Calculations with PBE in VASP 6.6.1 have given us the surface energy and work function of 12 films with (0001) faces, which are set out in the table below.

```
crystal,crystal structure,film,surface energy (J/m²),work function (eV)
Zr3N2(0001),R-3c,7.9 Å,2.33,4.37
HfNi3(0001),P6_3/mmc,12.9 Å,1.99,4.68
WSi2(0001),P6_222,8.9 Å,1.93,4.27
TiPd3(0001),P6_3/mmc,6.8 Å,1.54,4.93
Ti3Sn(0001),P6_3/mmc,9.5 Å,1.53,4.28
CoCu2(0001),P-3m1,19.0 Å,1.42,4.87
Sc3Cd(0001),P6_3/mmc,13.0 Å,1.17,3.67
ScZn3(0001),P6_3/mmc,6.6 Å,1.07,3.91
MgAl2(0001),CdI2 type,14.3 Å,0.93,4.11
ScCd3(0001),P6_3/mmc,7.4 Å,0.77,3.98
La(0001),hcp,18.2 Å,0.71,3.17
Sm(0001),R-3m,6.1 Å,0.57,2.89
```

Of all the entries, TiPd3(0001) shows the largest work function, namely 4.93 eV, and Sm(0001) the smallest, namely 2.89 eV. Looking across the table, the surface energy and the work function mostly move together, so that a higher surface energy usually comes with a larger work function. Against this trend, Zr3N2(0001) combines a higher surface energy than TiPd3(0001) (2.33 J/m² versus 1.54 J/m²) with a work function that is smaller (4.37 eV versus 4.93 eV).